# Crystals that contain arsenic: maximum zone-centre phonon frequency without LO shift, volume per atom and band gap

The following values of maximum zone-centre phonon frequency without LO shift, volume per atom and band gap were obtained by calculation for 21 crystals that contain arsenic. All calculations used r2SCAN as implemented in GPAW.

| crystal | max. phonon at Γ, no LO shift (cm⁻¹) | volume per atom (Å³) | band gap (eV) |
|---|---|---|---|
| AlGa2As3 (I-4m2) | 381.0 | 22.9 | 1.387 |
| TaNbAs2 (Imm2) | 265.5 | 17.5 | 0.000 |
| Ga2SbAs (P-4m2) | 248.9 | 25.7 | 0.315 |
| CaGa2As2 (R-3m) | 286.3 | 23.1 | 0.189 |
| Al4SbAs2P (I-42m) | 408.6 | 23.8 | 1.550 |
| B3AsP2 (I-4m2) | 793.6 | 12.3 | 1.254 |
| GaIn2Sb2As (Imm2) | 226.2 | 30.5 | 0.000 |
| AlAs (rock salt) | 172.9 | 18.3 | 0.000 |
| AlInAsP (Pmm2) | 399.6 | 24.2 | 1.510 |
| InAs (wurtzite) | 212.9 | 28.4 | 0.145 |
| NbAs (I4_1md) | 268.0 | 17.6 | 0.000 |
| SrAs2C (R-3m) | 1151.3 | 34.1 | 1.028 |
| GaAs (rock salt) | 113.7 | 18.9 | 0.000 |
| AlGaIn2As4 (P-4m2) | 361.4 | 25.5 | 0.736 |
| Al2BiAs (P3m1) | 359.5 | 27.3 | 0.196 |
| Al3InAs4 (P-43m) | 369.0 | 24.2 | 1.884 |
| AlInAs2 (P-4m2) | 352.6 | 25.5 | 1.197 |
| In3As2P (I-4m2) | 304.3 | 27.5 | 0.375 |
| Ga2BAs3 (P3m1) | 643.8 | 19.8 | 0.326 |
| BAs (wurtzite) | 713.2 | 13.7 | 1.330 |
| AlIn3As4 (P-43m) | 330.1 | 26.8 | 0.711 |

Among these crystals the maximum zone-centre phonon frequency without LO shift is highest for SrAs2C (1151.3 cm⁻¹) and lowest for GaAs (113.7 cm⁻¹). In general, the maximum zone-centre phonon frequency without LO shift is higher where the band gap is larger. Against the tendency, Al3InAs4 shows a larger band gap than SrAs2C (1.884 eV against 1.028 eV) together with a lower maximum zone-centre phonon frequency without LO shift (369.0 cm⁻¹ against 1151.3 cm⁻¹). Another exception is found for AlInAs2 and Ga2BAs3. Although AlInAs2 has the larger band gap (1.197 eV, against 0.326 eV for Ga2BAs3), its maximum zone-centre phonon frequency without LO shift of 352.6 cm⁻¹ is lower than that of Ga2BAs3, which is 643.8 cm⁻¹. For the 3 entries that contain boron, the mean maximum zone-centre phonon frequency without LO shift comes to 716.9 cm⁻¹. The rest of the table averages 345.1 cm⁻¹. These results say nothing about whether every crystal listed can be synthesised. Several exist only on paper.